Results for crystals of space group P3m1: mean nearest-neighbour distance, minimum optical phonon frequency, density and elastic constant C12

The following table gives the mean nearest-neighbour distance, minimum optical phonon frequency, density and elastic constant C12 of 18 crystals of space group P3m1. Every value in it was calculated with PET-OMAD-S+D3(BJ) in UPET 0.3.1.

```
crystal      mean nearest-neighbour distance (Å)  min. optical phonon at Γ (cm⁻¹)  density (g/cm³)  C12 (GPa)
Si5SnC6                                   1.8905                            85.22            4.158        113
Zn2BrN                                    2.0617                            65.47            5.559         73
Si5PbC6                                   1.8965                            63.14            5.148        111
AlGa2As2P                                 2.3841                            51.67            4.519         50
CdZnS2                                    2.3508                            49.53            4.724         56
MgZn2SeS2                                 2.3323                            48.12            3.982         51
Zn2PCl                                    2.3095                            45.38            3.933         59
Al5InP6                                   2.3583                            43.69            2.913         58
In2AsP                                    2.5464                            43.42            5.360         51
MgZnSe2                                   2.4481                            42.38            4.386         47
Ga6As5P                                   2.3992                            36.14            5.291         54
MgZnHgS3                                  2.3743                            34.42            4.953         53
Cd2PI                                     2.5647                            32.82            5.408         44
MgCdPI                                    2.5372                            31.32            4.249         41
Zn6TeSe3S2                                2.3745                            30.48            5.291         53
MgZn5Te3S3                                2.4304                            26.82            4.939         49
Mo4TeSe3S4                                2.4395                            23.07            6.772         60
Zn5CdTe3Se3                               2.4939                            21.95            5.826         44
```

I find the highest minimum optical phonon frequency for Si5SnC6, at 85.22 cm⁻¹, and the lowest for Zn5CdTe3Se3, at 21.95 cm⁻¹. Where the minimum optical phonon frequency is higher, the mean nearest-neighbour distance is mostly smaller. I would point to In2AsP and Zn6TeSe3S2 as a case that goes against this. Although In2AsP has the higher minimum optical phonon frequency (43.42 cm⁻¹, compared with 30.48 cm⁻¹), its mean nearest-neighbour distance (2.5464 Å) is larger than that of Zn6TeSe3S2 (2.3745 Å). The mean minimum optical phonon frequency is 25.58 cm⁻¹ for the 4 crystals that contain tellurium and 48.05 cm⁻¹ for all others.